For 8 crystals that contain fluorine, volume per atom, bulk modulus and Poisson's ratio were calculated with GPAW 26.7.0 at the PBEsol level, and the results are collected below.

```
crystal    structure  volume per atom (Å³)  bulk modulus (GPa)  Poisson's ratio
K2MgH2F2      I4/mmm                 15.42                  34            0.237
LuYF6           P2/m                 14.04                  89            0.284
K2NaRhF6       Fm-3m                 14.65                  46            0.291
Cs2CuSbF6     P4/mmm                 19.34                  28            0.294
CsGaF4         I-4m2                 19.94                  17            0.297
HfVF6          Fm-3m                 16.61                  88            0.321
ZnF2          rutile                 11.61                 113            0.356
FeF2        P4_2/mnm                 11.84                 112            0.381
```

Crystals with a higher bulk modulus mostly have a smaller volume per atom, though not in every case. For HfVF6 and K2MgH2F2, things go the other way: HfVF6 leads in bulk modulus with 88 GPa against 34 GPa, but its volume per atom is larger, at 16.61 Å³ compared with 15.42 Å³.